Net spin moment per atom and degree of spin polarisation near the Fermi level in crystals of space group P-31m

The table holds calculated net spin moment per atom and degree of spin polarisation near the Fermi level. It covers 8 crystals of space group P-31m. The calculations used HSE06 in the unnamed code. The mass column needs no calculation. The formula fixes it.

| crystal | mean atomic mass (u) | net moment per atom (μB) | degree of spin polarisation (%) |
|---|---|---|---|
| CaIr2O6 | 57.8 | 0.444 | 100.0 |
| CaCo2O6 | 28.2 | 0.444 | 100.0 |
| CaRh2O6 | 38.0 | 0.444 | 100.0 |
| Mn2N | 41.3 | 3.004 | 66.7 |
| Mn2Ir7 | 161.7 | 0.764 | 44.7 |
| Fe7Ni2 | 56.5 | 2.543 | 31.4 |
| Ni2Rh7 | 93.1 | 0.506 | 3.9 |
| Fe2Ir7 | 161.9 | 0.913 | 1.5 |

There is a negative tendency. Where the degree of spin polarisation near the Fermi level is higher, the mean atomic mass is mostly lower. Not every pair fits. For CaIr2O6 the degree of spin polarisation near the Fermi level is 100.0 % and the mean atomic mass is 57.8 u. For Mn2N they are 66.7 % and 41.3 u. The mean atomic mass of CaIr2O6 is higher, although its degree of spin polarisation near the Fermi level is higher.